### Calculated mean nearest-neighbour distance, electron affinity and band gap for films with (11-20) faces

The mean nearest-neighbour distance, electron affinity and band gap of 7 films with (11-20) faces were calculated with PBE, using Quantum ESPRESSO, and are given in the table.

```
crystal,crystal structure,film,mean nearest-neighbour distance (Å),electron affinity (eV),band gap (eV)
LaAuO2(11-20),R-3m,3.9 Å,2.0655,2.019,2.93
LaYCu2O4(11-20),–,"8 Å, Y at the surface",1.9257,2.135,2.23
ZnCd2Te3(11-20),P3m1,9.1 Å,2.7319,3.841,1.45
CdPbSeS(11-20),P3m1,8.1 Å,2.6472,3.962,1.42
Li2WGeO6(11-20),R-3,10.1 Å,1.8458,4.392,2.17
Ga5As3P2(11-20),R3m,6.0 Å,2.4202,4.745,0.42
InN(11-20),wurtzite,7.2 Å,2.1171,4.836,0.51
```

Band gap spans from 0.42 eV for Ga5As3P2(11-20) to 2.93 eV for LaAuO2(11-20). A larger band gap generally goes with a smaller electron affinity here, though not in every case.

Compare Li2WGeO6(11-20) and ZnCd2Te3(11-20). Li2WGeO6(11-20) has a larger band gap (2.17 eV vs 1.45 eV), but its electron affinity is larger: 4.392 eV vs 3.841 eV. Crystals that contain oxygen (3 of them) average 2.44 eV in band gap. The others average 0.95 eV.